Using VASP, r2SCAN calculations were carried out for 9 crystals that contain molybdenum. The table holds their calculated degree of spin polarisation near the Fermi level, net spin moment per atom, Fermi velocity and density of states near the Fermi level. The calculations used structures relaxed beforehand with PBE.

| crystal | structure | degree of spin polarisation (%) | net moment per atom (μB) | mean Fermi velocity (×10⁵ m/s) | DOS within 0.2 eV of the Fermi level (states/eV per atom) |
|---|---|---|---|---|---|
| NiMoSi | half-Heusler | 37.37 | 0.6 | 1.76 | 0.4 |
| CoMoSi | half-Heusler | 86.72 | 0.3 | 1.92 | 1.0 |
| TiCo2Mo | Heusler | 51.53 | 0.9 | 3.45 | 0.6 |
| CrMoC2 | R-3m | 23.53 | 0.5 | 3.86 | 0.4 |
| FeNi2Mo | P4/mmm | 12.96 | 1.0 | 3.95 | 0.7 |
| CoMo3 | P4/mmm | 18.40 | 0.6 | 4.62 | 0.7 |
| CoMo | R-3m | 6.11 | 0.8 | 4.96 | 0.8 |
| Zn2CoMo | P4/mmm | 13.54 | 0.5 | 5.22 | 0.4 |
| FeMo2 | Fmmm | 19.15 | 0.8 | 5.71 | 0.6 |

The highest degree of spin polarisation near the Fermi level in the table belonged to CoMoSi (86.72 %), the lowest to CoMo (6.11 %). The degree of spin polarisation near the Fermi level mostly fell as the Fermi velocity rose across the table. Against this, FeMo2 had a higher Fermi velocity than FeNi2Mo (5.71 ×10⁵ m/s and 3.95 ×10⁵ m/s), while its degree of spin polarisation near the Fermi level was higher (19.15 % and 12.96 %).